Here 13 point defects in crystals that contain carbon appear with their maximum shift of a host atom, outward shift of the neighbours and defect formation energy, each computed with SevenNet-0 using SevenNet 0.13.0.

| crystal | crystal structure | defect | max. shift of a host atom (Å) | mean outward shift of neighbours (Å) | defect formation energy (eV) |
|---|---|---|---|---|---|
| VGaC2 | R3m | C vacancy (next to 3 Ga and 1 V), cell of 27 atoms | 0.35 | 0.0 | -1.267 |
| Ta4Nb2CN5 | Pm | N vacancy (site 3 of 5), cell of 23 atoms | 0.45 | 0.0 | 1.830 |
| Ti4CN3 | P4/mmm | N-on-C antisite, cell of 32 atoms | 0.01 | 0.0 | -1.720 |
| Al2CO | P-6m2 | O vacancy, cell of 31 atoms | 0.05 | 0.0 | 4.773 |
| CrMoC2 | P6_3/mmc | Cr vacancy, cell of 31 atoms | 0.19 | 0.0 | 3.157 |
| TaC | rock salt | Ta vacancy, cell of 31 atoms | 0.04 | 0.0 | 1.794 |
| WMo2C3 | P-6m2 | W vacancy, cell of 23 atoms | 0.07 | 0.0 | 3.543 |
| Nb4C3N | Fmm2 | C vacancy (site 1 of 2), cell of 23 atoms | 0.08 | 0.1 | 0.626 |
| Si5GeC4 | Imm2 | Ge-on-Si antisite (next to 3 C), cell of 30 atoms | 0.09 | 0.1 | 0.918 |
| Hf3TaNb2C6 | P-3m1 | Hf vacancy (site 1 of 2), cell of 35 atoms | 0.08 | 0.1 | 5.526 |
| Zr3TiWC5 | R3m | C vacancy (site 5 of 5), cell of 29 atoms | 0.17 | 0.1 | 0.363 |
| Sc3AlC | Pm-3m | Al-on-C antisite, cell of 40 atoms | 0.18 | 0.2 | 4.602 |
| SiC | P6_3mc | Si vacancy (site 2 of 2), +4.5% biaxial strain in the (0001) plane, cell of 31 atoms | 0.31 | 0.2 | 7.554 |

Across these crystals, the outward shift of the neighbours does not follow the maximum shift of a host atom in any clear way. All defects here are neutral. Their energies assume that atoms are exchanged with the pure elements.